We calculated the transverse speed of sound and volume per atom of 8 crystals with the fcc structure with PBE. The calculations used VASP. The table gives the results.

| crystal | transverse speed of sound (km/s) | volume per atom (Å³) |
|---|---|---|
| Sr | 1.515 | 54.848 |
| La | 1.542 | 36.802 |
| Pm | 1.745 | 34.494 |
| In | 0.897 | 27.486 |
| Sc | 2.731 | 24.659 |
| Mg | 2.878 | 23.008 |
| Hf | 1.873 | 22.433 |
| Ir | 3.170 | 14.516 |

The volume per atom ranges from 14.516 Å³ for Ir to 54.848 Å³ for Sr. Transverse speed of sound and volume per atom mostly run in opposite directions. A higher transverse speed of sound usually comes with a smaller volume per atom. Compare La with In. The transverse speed of sound of La is higher, at 1.542 km/s against 0.897 km/s. But its volume per atom is larger, at 36.802 Å³ against 27.486 Å³. Compare Sr and La. Their transverse speeds of sound, 1.515 km/s and 1.542 km/s, are almost equal. Their volumes per atom, 54.848 Å³ and 36.802 Å³, are clearly different.